This table gathers calculated values of the formation energy and transverse speed of sound for 11 crystals that contain nitrogen. All of them come from r2SCAN+rVV10 calculations run in VASP.

| crystal | structure | formation energy (eV/atom) | transverse speed of sound (km/s) |
|---|---|---|---|
| Au4BrN | P-43m | 0.522 | 0.5 |
| H4BrN | P-43m | -0.660 | 2.3 |
| InN | zinc blende | -0.166 | 2.8 |
| InN | wurtzite | -0.179 | 2.8 |
| HfN | rock salt | -2.070 | 3.5 |
| Sc5GaN6 | P-62m | -1.838 | 4.3 |
| ScGaN2 | R-3m | -1.259 | 4.5 |
| ZrN | rock salt | -2.072 | 4.7 |
| TiMoN2 | Imm2 | -1.302 | 5.9 |
| TiN | rock salt | -2.061 | 6.1 |
| BN | zinc blende | -1.427 | 10.7 |

As a broad tendency, the crystals with a higher formation energy are the ones with a lower transverse speed of sound, though not in every case. Not every pair fits the tendency. The formation energy of TiMoN2 (-1.302 eV/atom) is higher than that of HfN (-2.070 eV/atom), but the transverse speed of sound of TiMoN2, 5.9 km/s, is higher than the 3.5 km/s found for HfN. The tendency is broken by BN and ZrN as well, since BN has the higher formation energy (-1.427 eV/atom against -2.072 eV/atom) while its transverse speed of sound, 10.7 km/s, is higher than the 4.7 km/s of ZrN. Looking at the transverse speed of sound column, BN stands at the top with 10.7 km/s, whereas Au4BrN, at 0.5 km/s, has the lowest transverse speed of sound of the table. With one element stepping down its group through TiN 6.1 km/s, ZrN 4.7 km/s, HfN 3.5 km/s, the transverse speed of sound falls from each member to the next.